## Calculated density of states near the Fermi level and Fermi velocity of crystals of two elements

The density of states near the Fermi level and Fermi velocity shown here for 19 crystals of two elements come from AM05 calculations run in VASP. For the structures, we relied on a prior relaxation with PBE. No calculation is needed for the mean atomic mass, since the formula fixes it.

| crystal | mean atomic mass (u) | DOS within 0.2 eV of the Fermi level (states/eV per atom) | mean Fermi velocity (×10⁵ m/s) |
|---|---|---|---|
| TiC (rock salt) | 29.9 | 0.154 | 5.57 |
| FeCo (CsCl type) | 57.4 | 0.724 | 3.79 |
| CoGe2 (CdI2 type) | 68.1 | 0.712 | 3.56 |
| TiCu (P4/nmm) | 55.7 | 0.626 | 3.78 |
| CuO (P4_2/mmc) | 39.8 | 0.563 | 2.94 |
| Pt2Ru (CdI2 type) | 163.7 | 1.336 | 4.06 |
| ZrN (rock salt) | 52.6 | 0.334 | 10.18 |
| Ag3Sb (Pmm2) | 111.3 | 0.291 | 9.34 |
| MoC (WC type) | 54.0 | 0.216 | 5.54 |
| GeAs (I4mm) | 73.8 | 0.275 | 12.86 |
| V2H (C2/m) | 34.3 | 0.738 | 3.30 |
| WGe2 (I4/mmm) | 109.7 | 0.304 | 4.58 |
| GaSb (I-4m2) | 95.7 | 0.403 | 11.91 |
| Co2Ru (CdI2 type) | 73.0 | 1.495 | 3.11 |
| Ga2Co (P4/mmm) | 66.1 | 0.478 | 4.85 |
| PdPt (I4_1/amd) | 150.8 | 2.021 | 2.64 |
| YAg2 (I4/mmm) | 101.5 | 0.428 | 5.58 |
| CrSb (NiAs type) | 86.9 | 0.579 | 4.58 |
| GePb (zinc blende) | 139.9 | 0.191 | 7.93 |

There is a general tendency here: the Fermi velocity is mostly lower where the density of states near the Fermi level is higher. Pt2Ru and CuO go against the trend. With 1.336 states/eV per atom against 0.563 states/eV per atom, Pt2Ru has the higher density of states near the Fermi level, yet its Fermi velocity of 4.06 ×10⁵ m/s is higher than the 2.94 ×10⁵ m/s of CuO. At 12.86 ×10⁵ m/s, the Fermi velocity of GeAs is the highest Fermi velocity here. The lowest Fermi velocity is that of PdPt, at 2.64 ×10⁵ m/s. The 3 crystals that contain antimony have a mean Fermi velocity of 8.61 ×10⁵ m/s, the others one of 5.27 ×10⁵ m/s.